Crystals that contain phosphorus: mean nearest-neighbour distance, minimum optical phonon frequency and formation energy

Using UPET 0.3.1 and PET-MAD-S 1.6+D3(BJ), I worked out the mean nearest-neighbour distance, minimum optical phonon frequency and formation energy of 11 crystals that contain phosphorus. The results are gathered in the table.

```
crystal           mean nearest-neighbour distance (Å)  min. optical phonon at Γ (cm⁻¹)  formation energy (eV/atom)
AlB7P4N4 (Pmm2)                                1.5898                           -93.99                      -0.486
MoGeP2F4 (Amm2)                                1.8937                           -88.12                      -1.219
Al2PN (P3m1)                                   2.0149                            91.02                      -0.858
Al4GaP5 (Imm2)                                 2.3568                            93.46                      -0.678
Al5As3P2 (I-4m2)                               2.4071                            79.15                      -0.640
Al4In3As2P5 (Cm)                               2.4184                            52.40                      -0.528
AlGaSbP (R3m)                                  2.4339                            72.39                      -0.363
MoPBr (P6_3mc)                                 2.4787                            26.38                      -0.364
Sn2AsP (R3m)                                   2.5749                            38.80                      -0.011
In5As3P2 (R3m)                                 2.5772                            31.77                      -0.360
In3SbAsP (P3m1)                                2.6154                            36.14                      -0.273
```

Crystals with a larger mean nearest-neighbour distance mostly turn out to have a higher formation energy as well. Al4GaP5 and AlB7P4N4 break the pattern. With 2.3568 Å, Al4GaP5 has the larger mean nearest-neighbour distance (against 1.5898 Å for AlB7P4N4), while its formation energy of -0.678 eV/atom is lower than the -0.486 eV/atom of AlB7P4N4.

On average, the formation energy is -0.362 eV/atom for the 5 crystals that contain arsenic and -0.661 eV/atom for the rest. The highest formation energy in the table belongs to Sn2AsP, at -0.011 eV/atom, and the lowest to MoGeP2F4, at -1.219 eV/atom. Where the table shows a negative phonon frequency, the value is in fact imaginary, which signals that the structure cannot remain stable in this form.